## Elastic constant C33, formation energy and bulk modulus of crystals that contain zinc

Using the unnamed code with PBE, I calculated the elastic constant C33, formation energy and bulk modulus of 11 crystals that contain zinc, as listed below.

| crystal | structure | C33 (GPa) | formation energy (eV/atom) | bulk modulus (GPa) |
|---|---|---|---|---|
| ZnFe2Co | P4/mmm | 216.3 | 0.00 | 167 |
| ZnGaCu2 | P4/mmm | 112.3 | −0.06 | 108 |
| LaZn3Si2 | P6/mmm | 132.1 | −0.18 | 76 |
| Li2MgZnAg4 | R-3m | 109.8 | −0.21 | 59 |
| ZnGeP2 | I-42d | 119.4 | −0.23 | 74 |
| ZnHgTeS | P-4m2 | 62.8 | −0.34 | 46 |
| ZnSiN2 | P3m1 | 365.3 | −0.43 | 167 |
| ZnCd2Se2S | I-4m2 | 68.2 | −0.66 | 51 |
| Mg3ZnSe3S | R3m | 85.3 | −1.14 | 50 |
| MgZnO2 | P-6m2 | 190.1 | −2.00 | 131 |
| MgZnSi2O6 | R3 | 294.5 | −2.40 | 181 |

The lowest bulk modulus belonged to ZnHgTeS (46 GPa) and the highest bulk modulus to MgZnSi2O6 (181 GPa). Crystals with a higher bulk modulus mostly had a higher elastic constant C33 as well. One exception was ZnGaCu2: its bulk modulus was higher than that of LaZn3Si2 (108 GPa against 76 GPa), yet its elastic constant C33 was lower (112.3 GPa against 132.1 GPa). For the 3 crystals that contain sulfur, the bulk modulus averaged 49 GPa, compared with 120 GPa for the remaining ones. These results said nothing about whether each crystal can actually be made. Some of them exist only on paper.